In the table below are the density of states near the Fermi level and distance to the site's neighbours of 8 point defects in crystals that contain germanium. These values were not taken from elsewhere but calculated by us with PBE in the unnamed code.

| crystal | crystal structure | defect | DOS within 0.4 eV of the Fermi level (states/eV per atom) | mean distance to neighbours (Å) |
|---|---|---|---|---|
| HfTiSi2Ge2 | F222 | 25% Sc | 0.39 | 2.8100 |
| Ni3PtSi2Ge2 | Amm2 | Zn-doped, cell of 32 atoms | 0.37 | 2.6953 |
| SiGe4Sn3 | P3m1 | 25% Sb | 0.30 | 2.7590 |
| GePb3C2 | P3m1 | 12.5% B | 0.23 | 2.3859 |
| Si2GeC | P3m1 | P-doped, cell of 48 atoms | 0.19 | 2.3436 |
| Ge2Sn2C | Cm | 8.33% In | 0.16 | 2.3180 |
| Ge4Sn | C2/m | 6.25% P | 0.15 | 2.5164 |
| Ge3C | C2/m | 3.33% Sb | 0.13 | 2.2368 |

- The table suggests that a higher density of states near the Fermi level goes, more often than not, with a larger distance to the site's neighbours.
- Against this trend, P-doped Si2GeC combines a higher density of states near the Fermi level than Ge4Sn with 6.25% P (0.19 states/eV per atom versus 0.15 states/eV per atom) with a distance to the site's neighbours that is smaller (2.3436 Å versus 2.5164 Å).
- The density of states near the Fermi level ranges from 0.13 states/eV per atom for Ge3C with 3.33% Sb up to 0.39 states/eV per atom for HfTiSi2Ge2 with 25% Sc.